For 16 crystals that contain bismuth, the band gaps were calculated with rSCAN, using GPAW. The results are collected in the table that follows. The geometries were not optimised in these calculations but taken from an earlier relaxation with r2SCAN. The column for mean atomic mass stands apart from the others, since it is obtained from the formula alone.

| crystal | structure | mean atomic mass (u) | band gap (eV) |
|---|---|---|---|
| NaHfTiBiO6 | F-43m | 55.4 | 1.73 |
| LuBi | rock salt | 192.0 | 0.00 |
| NaTi2BiO6 | P4/mmm | 42.4 | 2.39 |
| Zn2BiBr | R-3m | 104.9 | 0.00 |
| Ta3BiN4O4 | Cm | 72.7 | 1.62 |
| LaAl2BiO6 | P4/mmm | 49.8 | 3.60 |
| NbPb2BiO6 | Amm2 | 81.2 | 1.93 |
| CuBi | rock salt | 136.3 | 0.00 |
| K2SnBiAsS6 | P3 | 61.2 | 1.44 |
| LuAl2BiO6 | P4/mmm | 53.4 | 3.41 |
| Li2AgBi | F-43m | 82.7 | 0.00 |
| TaNbBi2 | Cm | 173.0 | 0.00 |
| BiSb | CsCl type | 165.4 | 0.00 |
| SrBi2O6 | P-31m | 66.8 | 1.78 |
| AlGa3Bi3As | Pmm2 | 117.3 | 0.00 |
| WBi2O6 | Cmce | 77.5 | 0.99 |

NbPb2BiO6 and Li2AgBi have nearly the same mean atomic mass, 81.2 u and 82.7 u, but clearly different band gaps: 1.93 eV and 0.00 eV. Broadly speaking, mean atomic mass and band gap move in opposite directions in this table. The trend fails for NbPb2BiO6 against K2SnBiAsS6: NbPb2BiO6 leads in mean atomic mass (81.2 u against 61.2 u), but its band gap is larger (1.93 eV against 1.44 eV). A mean band gap of 2.18 eV is found for the 8 entries that contain oxygen, compared with 0.18 eV for the rest.